A table of ionisation energy, electron affinity and minimum direct gap for films with (001) faces

I ran vdW-DF-C09 calculations in SIESTA 5.4.2 for 6 films with (001) faces, and the table below gives the ionisation energy, electron affinity and minimum direct gap that came out of them. For the structures, I took the ones previously relaxed with PBEsol.

```
crystal	crystal structure	film	ionisation energy (eV)	electron affinity (eV)	minimum direct gap (eV)
HfO2(001)	P4_2/mnm	4.8 Å	4.56	1.86	2.7
SrZnO2(001)	Pnma	5.6 Å	5.16	2.59	2.6
Si(001)	C2/m	4.7 Å, H-capped	5.29	3.46	2.0
Mg2ZnO3(001)	C2/m	5.7 Å	5.70	3.53	2.4
TiO2(001)	I4_1/amd	4.8 Å	6.03	4.20	2.2
SiGeO4(001)	P2_1	14.1 Å	7.97	5.05	2.9
```

The highest ionisation energy belongs to SiGeO4(001) and the lowest ionisation energy belongs to HfO2(001), with values of 7.97 eV and 4.56 eV. Every crystal holds the same place whether the table is sorted by ionisation energy or by electron affinity.